Calculated band gap and minimum optical phonon frequency of crystals of space group R3m

For 7 crystals of space group R3m, the band gap and minimum optical phonon frequency were calculated with rVV10, using VASP, and are collected in the following table.

<table>
<tr><th>crystal</th><th>band gap (eV)</th><th>min. optical phonon at Γ (cm⁻¹)</th></tr>
<tr><td>WS2</td><td>0.969</td><td>280.18</td></tr>
<tr><td>MoS2</td><td>0.829</td><td>269.87</td></tr>
<tr><td>MoTe2</td><td>0.703</td><td>111.04</td></tr>
<tr><td>GaSe</td><td>0.275</td><td>54.75</td></tr>
<tr><td>Al2SbAs</td><td>0.192</td><td>58.31</td></tr>
<tr><td>Si2GeSn</td><td>0.000</td><td>60.48</td></tr>
<tr><td>NbTe2</td><td>0.000</td><td>91.68</td></tr>
</table>

A tendency can be seen for the minimum optical phonon frequency to be higher where the band gap is larger. This does not hold for GaSe and NbTe2. The band gap of GaSe is larger (0.275 eV against 0.000 eV), but its minimum optical phonon frequency is lower, at 54.75 cm⁻¹ against 91.68 cm⁻¹.